# Computed surface energy and mean nearest-neighbour distance for films that contain oxygen

The surface energy and mean nearest-neighbour distance below are computed values. We got them with PBEsol in VASP, for 6 films that contain oxygen.

```
crystal	crystal structure	film	surface energy (J/m²)	mean nearest-neighbour distance (Å)
Ge2N2O(010)	Cc	8.1 Å	1.5	1.796
HfGeO4(001)	I4_1/a	10.4 Å	1.1	1.832
Cu4SO(110)	P-43m	9.6 Å	0.5	1.962
HfTiO4(100)	C2/m	10.0 Å	1.3	1.963
SrZrO2(11-20)	R3m	7.3 Å	0.5	2.090
NaAgO2(100)	C2/m	11.2 Å	0.3	2.093
```

Which crystal has the largest mean nearest-neighbour distance? That's NaAgO2(100), at 2.093 Å. The smallest belongs to Ge2N2O(010), at 1.796 Å. The surface energy and the mean nearest-neighbour distance mostly pull in opposite directions. The crystals with the higher surface energy tend to have the smaller mean nearest-neighbour distance. But look at HfTiO4(100) and HfGeO4(001). HfTiO4(100) has the higher surface energy, 1.3 J/m² against 1.1 J/m². Yet its mean nearest-neighbour distance is larger: 1.963 Å against 1.832 Å.